Exercise on crystals of space group Cm: maximum zone-centre phonon frequency without LO shift, electronic permittivity and mean nearest-neighbour distance

Using the unnamed code at the PBE level, we computed the maximum zone-centre phonon frequency without LO shift, electronic permittivity and mean nearest-neighbour distance of 9 crystals of space group Cm. The table collects these results.

| crystal | max. phonon at Γ, no LO shift (cm⁻¹) | electronic relative permittivity | mean nearest-neighbour distance (Å) |
|---|---|---|---|
| GaAlN2 | 690.5 | 5.2 | 1.92 |
| Ga3AlN4 | 676.4 | 5.6 | 1.94 |
| AlGa5N6 | 709.4 | 5.7 | 1.95 |
| ScAlGa4N6 | 659.1 | 5.9 | 1.96 |
| AlGa4InN6 | 667.2 | 6.1 | 1.95 |
| InAlN2 | 681.1 | 6.2 | 1.97 |
| Sc3AlGa2N6 | 723.3 | 6.3 | 1.99 |
| YGa3N4 | 665.5 | 6.8 | 2.00 |
| YScGa2N4 | 610.7 | 9.7 | 2.12 |

The electronic permittivity ranges from 5.2 for GaAlN2 to 9.7 for YScGa2N4. Crystals with a higher electronic permittivity mostly have a larger mean nearest-neighbour distance as well, although this is a tendency rather than a strict rule. AlGa4InN6 and ScAlGa4N6 go against this. The electronic permittivity is higher for AlGa4InN6 (6.1) than for ScAlGa4N6 (5.9), whereas the mean nearest-neighbour distance of AlGa4InN6, 1.95 Å, is smaller than that of ScAlGa4N6, 1.96 Å. Split the table into the 3 crystals that contain scandium and the rest. The mean electronic permittivity is 7.3 in the first group and 5.9 in the second.